**Mean nearest-neighbour distance and density of states near the Fermi level across a set of single layers that contain sulfur**

The values in this table were calculated, not taken from elsewhere: mean nearest-neighbour distance and density of states near the Fermi level for 11 single layers that contain sulfur, from PW91 runs in SIESTA 5.4.2.

```
crystal     mean nearest-neighbour distance (Å)  DOS within 0.2 eV of the Fermi level (states/eV per atom)
TiMo2S6                                    2.41                                                      0.263
ReWS4                                      2.41                                                      0.542
NbWS4                                      2.44                                                      0.461
ZrTiWS6                                    2.46                                                      0.616
HfWS4                                      2.47                                                      0.533
ZrTiTaS6                                   2.48                                                      0.455
Si3GeSe7S                                  2.49                                                      0.133
HfVSe2S2                                   2.50                                                      0.474
TiSnS4                                     2.50                                                      0.151
GePb3Se7S                                  2.73                                                      0.400
CrBi2Te2S2                                 2.83                                                      0.566
```

The lowest density of states near the Fermi level belonged to Si3GeSe7S (0.133 states/eV per atom) and the highest density of states near the Fermi level to ZrTiWS6 (0.616 states/eV per atom). In this table the density of states near the Fermi level and the mean nearest-neighbour distance showed no clear relation. Taking only the 4 crystals that contain tungsten, I got a mean density of states near the Fermi level of 0.538 states/eV per atom. The others gave a mean of 0.349 states/eV per atom.